Crystals of two elements: calculated elastic constant C33 and shear modulus

For each of 12 crystals of two elements, we calculated the elastic constant C33 and shear modulus with optB88-vdW, using VASP.

\begin{tabular}{lrrr}
\hline
crystal & structure & C33 (GPa) & shear modulus (GPa) \\
\hline
BN & wurtzite & 1016.0 & 385.11 \\
GeO2 & rutile & 507.8 & 120.08 \\
NbRe2 & I4/mmm & 452.1 & 122.83 \\
SnO2 & rutile & 392.8 & 85.20 \\
AlNi & R-3m & 316.8 & 57.12 \\
TiAl & P4/mmm & 170.1 & 66.73 \\
Zn3Pt & P-6m2 & 169.8 & 29.10 \\
SiSn & wurtzite & 126.1 & 36.33 \\
GeTe & R3m & 38.4 & 23.13 \\
CdBr2 & R-3m & 26.5 & 9.84 \\
CdI2 & R-3m & 23.7 & 9.01 \\
CO2 & rutile & 16.7 & 4.52 \\
\hline
\end{tabular}

Crystals with a higher shear modulus tend to have a higher elastic constant C33 as well, though not without exceptions. The trend has exceptions. NbRe2 has a higher shear modulus than GeO2 (122.83 GPa against 120.08 GPa), yet its elastic constant C33, 452.1 GPa, is lower than that of GeO2, 507.8 GPa. Of all the crystals in the table, BN has the highest elastic constant C33 (1016.0 GPa) and CO2 has the lowest elastic constant C33 (16.7 GPa).